**Band gap and ionisation energy of films with (010) faces that contain selenium**

The table below lists the band gap and ionisation energy of 14 films with (010) faces that contain selenium. I calculated all values with PBEsol in VASP.

| crystal | crystal structure | film | band gap (eV) | ionisation energy (eV) |
|---|---|---|---|---|
| Mg5Se2S3(010) | Cm | 8.2 Å | 2.96 | 6.3 |
| Al2Se3(010) | Cc | 10.0 Å | 1.75 | 5.9 |
| Zn2SeS(010) | Cm | 9.7 Å | 2.08 | 5.8 |
| MgCd2Te2Se(010) | Cm | 11.2 Å | 1.66 | 5.6 |
| NaLiY2Se4(010) | C2/m | 4.1 Å | 2.73 | 5.5 |
| SiSnSeO3(010) | – | 9 Å, Se at the surface | 0.67 | 5.5 |
| Hg2SeS(010) | Cm | 10.6 Å | 0.70 | 5.5 |
| Hg4TeSeS2(010) | Cm | 10.8 Å | 0.44 | 5.3 |
| LiAsSe2(010) | Cc | 10.8 Å | 0.76 | 5.2 |
| GaCuSeS(010) | Cc | 15.4 Å | 0.91 | 5.2 |
| Hg5Te4Se(010) | Cm | 4.6 Å | 1.26 | 5.1 |
| Sc2GeTe2Se2(010) | Imm2 | 8.5 Å | 0.53 | 4.8 |
| HgPb3Te3Se(010) | Amm2 | 18.2 Å | 0.45 | 4.6 |
| Pb7Se2S5(010) | C2/m | 8.5 Å | 0.51 | 4.4 |

I see a tendency for band gap and ionisation energy to go up together, with some exceptions. Not every pair fits. The ionisation energy of Hg5Te4Se(010) is lower than that of SiSnSeO3(010) (5.1 eV against 5.5 eV), although the band gap of Hg5Te4Se(010) is larger (1.26 eV against 0.67 eV). The highest ionisation energy in the table belongs to Mg5Se2S3(010) (6.3 eV), the lowest to Pb7Se2S5(010) (4.4 eV).